The table lists gap between filled and empty levels, maximum atomic spin moment and defect formation energy for 6 point defects in crystals that contain tellurium. All values were obtained from PBE calculations in GPAW.

```
crystal    crystal structure                                                                               defect  gap between filled and empty levels (eV)  max. spin moment of an atom (μB)  defect formation energy (eV)
Ga2CdTe4                 I-4                                           Ga vacancy (site 2 of 2), cell of 34 atoms                                       0.0                               0.1                         2.318
ZnTe                   I-4m2         Zn-on-Te antisite, +1.2% biaxial strain in the (001) plane, cell of 32 atoms                                       0.0                               0.2                         4.493
BaTiTe2H2               Pmm2  H vacancy (1-fold site), +0.75% biaxial strain in the (100) plane, cell of 23 atoms                                       0.1                               0.6                         0.212
CsRbTeBr6              F-43m                                                         Rb vacancy, cell of 35 atoms                                       0.0                               0.0                         4.318
MgTe                  Cmc2_1              Mg vacancy, +1.5% biaxial strain in the (10-10) plane, cell of 31 atoms                                       0.0                               0.2                         4.050
GaTe                       –                                           Ga-on-Te antisite, sheet, cell of 36 atoms                                       0.0                               0.1                         2.827
```

The highest defect formation energy in the table belongs to the Zn-on-Te antisite in ZnTe (4.493 eV), the lowest to the H vacancy in BaTiTe2H2 (0.212 eV). Where the gap between filled and empty levels is larger, the defect formation energy is usually lower.